What follows is a table of 10 point defects in crystals that contain carbon with their distance to the site's neighbours and maximum gap near the Fermi level. None of the values is measured. All were calculated at the r2SCAN level using VASP 6.6.1.

| crystal | crystal structure | defect | mean distance to neighbours (Å) | max. gap near the Fermi level (eV) |
|---|---|---|---|---|
| C | diamond | Si-doped, cell of 32 atoms | 1.74 | 3.953 |
| Ti2Si3C5 | P3m1 | Sc-doped, cell of 30 atoms | 2.16 | 0.967 |
| SnC | zinc blende | 6.25% N | 2.21 | 0.676 |
| MgCO3 | R-3c | Cd-doped, cell of 40 atoms | 2.27 | 5.387 |
| CdCN2 | R-3m | 25% Ga | 2.25 | 1.111 |
| Si6GeC5 | P31m | Pb-doped, cell of 36 atoms | 2.26 | 1.516 |
| Si7Ge6C | R3 | Ga-doped, cell of 28 atoms | 2.41 | 0.646 |
| Na2PdC2 | P-3m1 | As-doped, cell of 30 atoms | 1.70 | 0.738 |
| SiC | zinc blende | Cl-doped, cell of 54 atoms | 2.34 | 1.388 |
| Si7SnC8 | Pm | 12.5% N | 1.91 | 1.669 |

We see no systematic link between the maximum gap near the Fermi level and the distance to the site's neighbours among these crystals. The maximum gap near the Fermi level spans from 0.646 eV for Ga-doped Si7Ge6C up to 5.387 eV for Cd-doped MgCO3.